### Table of longitudinal speed of sound, density of states near the Fermi level, maximum atomic spin moment and degree of spin polarisation near the Fermi level for crystals that contain manganese

For 11 crystals that contain manganese, the table gives the longitudinal speed of sound, density of states near the Fermi level, maximum atomic spin moment and degree of spin polarisation near the Fermi level as calculated with r2SCAN in the unnamed plane-wave code.

```
crystal                longitudinal speed of sound (km/s)  DOS within 0.2 eV of the Fermi level (states/eV per atom)  max. spin moment of an atom (μB)  degree of spin polarisation (%)
MnCoRhGe (F-43m)                                      5.7                                                      0.267                               3.6                            71.83
MnPdSb (half-Heusler)                                 4.3                                                      0.299                               4.2                            35.66
MnGaNiRh (Pmmm)                                       5.3                                                      0.333                               3.9                             8.09
Mn2N (P-31m)                                          7.3                                                      0.399                               2.5                             5.46
Mn3CdGe2 (P6/mmm)                                     4.4                                                      0.422                               3.3                            34.01
MnFeNi6 (Fm-3m)                                       6.3                                                      0.449                               3.5                            37.78
MnNiSn (P6_3/mmc)                                     4.3                                                      0.565                               3.9                            49.34
MnFePd6 (Fm-3m)                                       5.0                                                      0.614                               4.2                            42.89
Mn4Co3Ni (P4/mmm)                                     6.5                                                      0.625                               3.5                            83.67
Mn4Co3Pt (P4/mmm)                                     5.8                                                      0.661                               3.6                            82.47
Mn4Co3Pd (P4/mmm)                                     6.0                                                      0.664                               3.7                            72.73
```

Maximum atomic spin moment and longitudinal speed of sound mostly run opposite: a larger maximum atomic spin moment usually comes with a lower longitudinal speed of sound. Not all crystals follow this. Mn4Co3Pd has a larger maximum atomic spin moment than Mn3CdGe2 (3.7 μB against 3.3 μB) but a higher longitudinal speed of sound (6.0 km/s against 4.4 km/s).